**Crystals that contain tantalum: calculated effective hole mass and band gap**

Listed here are 6 crystals that contain tantalum together with their effective hole mass and band gap, as calculated in VASP at the BEEF-vdW level.

```
crystal,structure,hole mass (mₑ),band gap (eV)
Lu2TaN3O,Immm,0.27,0.37
Y2TaN3O,Immm,0.29,0.36
La2TaN3O,Immm,0.42,0.46
ScTaSn2O6,Fm-3m,0.44,2.03
Ta3VO10,P1,3.89,1.95
TaV3O10,P1,4.57,1.75
```

The band gap ranges from 0.36 eV for Y2TaN3O to 2.03 eV for ScTaSn2O6. Crystals with a larger band gap generally have a larger effective hole mass as well, though not without exception.

ScTaSn2O6 does not follow this pattern: its band gap is larger than that of TaV3O10 (2.03 eV against 1.75 eV), yet its effective hole mass is smaller (0.44 mₑ against 4.57 mₑ). Splitting the table, the 3 crystals that contain nitrogen give a mean band gap of 0.40 eV, while the others give 1.91 eV.